**Calculated lattice parameter a and bulk modulus for a set of crystals of space group P3m1 that contain iodine**

For 7 crystals of space group P3m1 that contain iodine, the lattice parameter a and bulk modulus given here were obtained from calculations with rVV10, performed in the unnamed code.

| crystal | a (Å) | bulk modulus (GPa) |
|---|---|---|
| Pb3I5Br | 4.585 | 17.40 |
| CdI2 | 4.311 | 20.49 |
| AsTeI | 4.131 | 28.53 |
| PbI2 | 4.608 | 17.34 |
| Ge3I5Br | 4.256 | 20.10 |
| PTeI | 4.013 | 30.32 |
| Sn3I5Br | 4.509 | 17.31 |

As a rule, though with some deviations, the crystals whose bulk modulus is higher are those whose lattice parameter a is smaller. A counterexample is provided by Pb3I5Br and Sn3I5Br. With a bulk modulus of 17.40 GPa, Pb3I5Br exceeds the 17.31 GPa of Sn3I5Br in this respect, yet its lattice parameter a is larger: 4.585 Å, as opposed to 4.509 Å for Sn3I5Br.